# Calculated lattice parameter a and density of crystals of space group Fm-3m that contain bromine

The table lists the lattice parameter a and density of 7 crystals of space group Fm-3m that contain bromine, which we calculate with PET-MAD-S 1.6+D3(BJ) in UPET. We compute the mean atomic mass from the formula rather than from the simulations.

| crystal | a (Å) | mean atomic mass (u) | density (g/cm³) |
|---|---|---|---|
| Cs2AgSbBr6 | 11.14 | 97 | 4.686 |
| Na2TeBr6 | 10.47 | 73 | 3.776 |
| Rb2TeBr6 | 10.73 | 86 | 4.185 |
| Cs2InAgBr6 | 10.97 | 97 | 4.866 |
| Cs2PdBr6 | 10.59 | 95 | 4.768 |
| Cs2TeBr6 | 10.90 | 97 | 4.475 |
| Cs2SnBr6 | 10.80 | 96 | 4.558 |

The lattice parameter a and the mean atomic mass tend to move together: where the lattice parameter a is larger, the mean atomic mass is usually higher too. A case that does not fit is the comparison of Rb2TeBr6 (lattice parameter a 10.73 Å, mean atomic mass 86 u) with Cs2PdBr6 (lattice parameter a 10.59 Å, mean atomic mass 95 u), where the larger lattice parameter a is accompanied by a lower mean atomic mass. Among the crystals, Cs2AgSbBr6 reaches the largest lattice parameter a with 11.14 Å, while Na2TeBr6 shows the smallest lattice parameter a with 10.47 Å.